Debye temperature and Young's modulus of crystals of space group Pm that contain tellurium from calculation

This table gives the Debye temperature and Young's modulus of 12 crystals of space group Pm that contain tellurium. Every value was computed with Stillinger-Weber using LAMMPS 22 Jul 2025.

```
crystal       elastic Debye temperature (K)  Young's modulus (GPa)
ZnHg3Te2Se2                             162                   45.8
Cd2Hg2Te3S                              173                   49.1
ZnCd4HgTe6                              182                   50.4
Zn5CdHg2Te8                             186                   51.3
ZnHg3TeSe2S                             182                   54.2
Cd10Te8SeS                              203                   56.7
Cd6Te3Se2S                              223                   64.0
Zn3Cd3Te4Se2                            225                   64.6
Cd10Te3Se5S2                            240                   70.7
Zn2Cd2Te2SeS                            249                   72.5
ZnCd3Te2S2                              256                   75.2
Zn8Te3Se2S3                             301                   90.0
```

Sorting by Young's modulus shows a tendency: the higher the Young's modulus, the higher the Debye temperature, with some departures. For ZnHg3TeSe2S (Young's modulus 54.2 GPa, Debye temperature 182 K) and Zn5CdHg2Te8 (Young's modulus 51.3 GPa, Debye temperature 186 K), the tendency fails: the higher Young's modulus belongs to ZnHg3TeSe2S, yet its Debye temperature is lower. Zn8Te3Se2S3 has the highest Young's modulus in the table, at 90.0 GPa, and ZnHg3Te2Se2 the lowest, at 45.8 GPa.